**Crystals that contain oxygen: net spin moments per atom**

We use SIESTA to calculate, with optB88-vdW, the net spin moments per atom of 8 crystals that contain oxygen. The table collects the results. All structures here are relaxed beforehand with r2SCAN. We obtain the mean atomic mass from the formula alone, not from the calculations.

| crystal | structure | mean atomic mass (u) | net moment per atom (μB) |
|---|---|---|---|
| Cr2NiO4 | spinel | 32 | 0.571 |
| TiNi2O4 | spinel | 33 | 0.571 |
| Cr2CoO4 | spinel | 32 | 0.429 |
| TiIrO3 | R3c | 58 | 0.198 |
| HfTi2MoO8 | Cmmm | 42 | 0.166 |
| HfTi2WO8 | Cmmm | 49 | 0.147 |
| HfVW2O8 | P-4m2 | 60 | 0.134 |
| Ba6Ni5O15 | R32 | 52 | 0.082 |

The net spin moment per atom and the mean atomic mass mostly move in opposite directions in this table. The tendency fails for TiIrO3 against HfTi2WO8: the net spin moment per atom of TiIrO3 is larger (0.198 μB versus 0.147 μB), and still its mean atomic mass is higher (58 u versus 49 u). The mean net spin moment per atom comes to 0.149 μB for the 3 crystals that contain hafnium, against 0.370 μB for the rest.

Calculations of this kind do not tell us whether all of these crystals can be made. Some of them exist only on paper.